In the table below, 8 crystals that contain magnesium are listed together with their effective hole mass and band gap, which were calculated with WC using Quantum ESPRESSO. Relaxation of the crystal structures had been carried out with PBE in advance.

```
crystal	structure	hole mass (mₑ)	band gap (eV)
MgZn3Cd2O6	P31m	0.4	0.6
MgCd3Se4	P-43m	0.2	0.8
MgCd3Se2S2	Cmm2	0.3	1.0
Mg2Zn3CdO6	P31m	0.6	1.1
MgSiAs2	Pna2_1	0.3	1.3
MgCd3S4	P-43m	0.4	1.4
MgTi2GeO6	R3	6.8	1.7
MgV2O6	C2/m	3.1	2.4
```

In this set, the effective hole mass is largest for MgTi2GeO6 and smallest for MgCd3Se4, with values of 6.8 mₑ and 0.2 mₑ. As a rule, the crystals with the larger band gap are also those with the larger effective hole mass. This does not hold for MgCd3Se2S2 and MgZn3Cd2O6. The band gap of MgCd3Se2S2 is larger (1.0 eV against 0.6 eV), but its effective hole mass is smaller (0.3 mₑ against 0.4 mₑ). The mean effective hole mass is 0.4 mₑ among the 5 crystals that contain cadmium and 3.4 mₑ among those that do not.